Crystals of two elements compared by band gap, effective electron mass and density

Using Quantum ESPRESSO and PBEsol, the band gap, effective electron mass and density were calculated for 11 crystals of two elements, as listed in the table below.

| crystal | structure | band gap (eV) | electron mass (mₑ) | density (g/cm³) |
|---|---|---|---|---|
| MgH2 | Pbcn | 3.41 | 0.5 | 1.485 |
| Li3As | P6_3/mmc | 0.55 | 0.3 | 2.529 |
| ScN | P6_3/mmc | 0.34 | 0.3 | 3.729 |
| RbO | P6_3/mmc | 2.11 | 1.3 | 4.122 |
| Ba2S3 | I4_1md | 1.45 | 0.6 | 4.432 |
| MgTe | NiAs type | 0.79 | 0.3 | 4.897 |
| SnF2 | P2_12_12_1 | 3.14 | 0.7 | 4.985 |
| YF3 | Fm-3m | 5.85 | 0.8 | 5.842 |
| PbS | P6_3/mmc | 1.28 | 0.3 | 6.342 |
| PdAs2 | C2/c | 0.32 | 0.2 | 7.316 |
| TaN | I4_1md | 0.55 | 0.4 | 15.230 |

RbO has the largest effective electron mass in the table, at 1.3 mₑ, and PdAs2 the smallest, at 0.2 mₑ. A larger band gap tends to come with a larger effective electron mass in this table. PbS and TaN go against this: PbS has a band gap of 1.28 eV and TaN one of 0.55 eV, but the effective electron mass is 0.3 mₑ for PbS and 0.4 mₑ for TaN, so that of PbS is smaller.